The table lists volume per atom and density for 13 crystals that contain oxygen, calculated at the PET-OMat-S level with UPET. The mean atomic mass is not a calculated result but follows from the formula.

```
crystal    structure  mean atomic mass (u)  volume per atom (Å³)  density (g/cm³)
SiO2            Ima2                 20.03                  18.4            1.804
Ca2MnHgO4     P4/mmm                 49.96                  17.4            4.761
BaSnO3           R-3                 60.81                  16.8            6.000
WMoO6           P4/n                 46.97                  14.1            5.527
BaTiSi3O9      P-6c2                 29.53                  13.8            3.543
Ta3VO10         Pmm2                 53.84                  12.5            7.173
ZrSnO4         P-4m2                 45.66                  11.8            6.410
LiCuO         I4/mmm                 28.83                  11.6            4.138
TiNbO4          Cmmm                 34.13                  11.5            4.928
VSnO4           Cmmm                 38.94                  11.5            5.647
ZrHf2TiO8       Pmm2                 52.01                  11.1            7.803
Hf3TiO8         Cmmm                 59.28                  10.5            9.346
HfVO4         P4/mmm                 48.90                  10.1            8.038
```

Among these crystals, the largest volume per atom belongs to SiO2 and the smallest volume per atom to HfVO4. Where the density is higher, the volume per atom is mostly smaller. The tendency does not hold for BaSnO3 and LiCuO. With a higher density (6.000 g/cm³ against 4.138 g/cm³), BaSnO3 still has a larger volume per atom (16.8 Å³ against 11.6 Å³). BaSnO3 packs its atoms less tightly than LiCuO, yet it is denser. The mean atomic mass of 60.81 u, against 28.83 u for LiCuO, explains this, because density is mass per atom divided by volume per atom. The 3 crystals that contain hafnium have a mean volume per atom of 10.6 Å³, the others one of 13.9 Å³.